We calculated the change in volume per atom and distance to the site's neighbours for 15 point defects in crystals that contain molybdenum with PET-MAD-S 1.6 in UPET, and the results are listed below.

| crystal | crystal structure | defect | change in volume (%) | mean distance to neighbours (Å) |
|---|---|---|---|---|
| PtMo3 | Pm-3n | 12.5% Au | 0.3 | 2.8001 |
| W3MoSi5Ge3 | Cm | 11.1% Zn | -0.2 | 2.6456 |
| TiMoSi4 | F222 | W-doped, cell of 36 atoms | 0.0 | 2.6447 |
| Mo6SnS8 | R-3 | Cl-doped, cell of 30 atoms | 0.6 | 2.4806 |
| ZrMo2 | I4_1/amd | Hf-doped, −0.8% biaxial strain in the (001) plane, cell of 24 atoms | -0.3 | 3.1555 |
| NbMoGe4 | Pmc2_1 | 6.25% Sn | 1.8 | 2.8794 |
| HfMoN2 | P-6m2 | B-doped, cell of 36 atoms | 1.1 | 2.2687 |
| WMoSi3Ge | P4mm | 8.33% Zn, +2% biaxial strain in the (001) plane | 0.4 | 2.6729 |
| Pt3IrMo4 | Pmm2 | 25% Ta | 1.9 | 2.7935 |
| TaMoCN | P3m1 | 12.5% B | 0.7 | 2.2530 |
| MoB2 | P6/mmm | O-doped, cell of 24 atoms | 2.1 | 1.7762 |
| TiMo2 | Fmmm | 12.5% Zr | 1.3 | 2.8057 |
| Mo3Si | Pm-3n | Zn-doped, cell of 32 atoms | 0.1 | 2.7502 |
| WMoN2 | P3m1 | 25% Sn | 6.9 | 2.6589 |
| ZrHfMo4 | F-43m | 6.25% Cr | -0.6 | 2.6111 |

The change in volume per atom does not follow the distance to the site's neighbours in any clear way for these crystals. On average, the change in volume per atom is 2.9 % for the 3 crystals that contain nitrogen and 0.6 % for the remaining ones. Of all the crystals in the table, WMoN2 with 25% Sn has the largest change in volume per atom, 6.9 %, and ZrHfMo4 with 6.25% Cr has the smallest, -0.6 %. W3MoSi5Ge3 with 11.1% Zn and WMoN2 with 25% Sn have nearly the same distance to the site's neighbours (2.6456 Å and 2.6589 Å), but clearly different values of the change in volume per atom: -0.2 % and 6.9 %.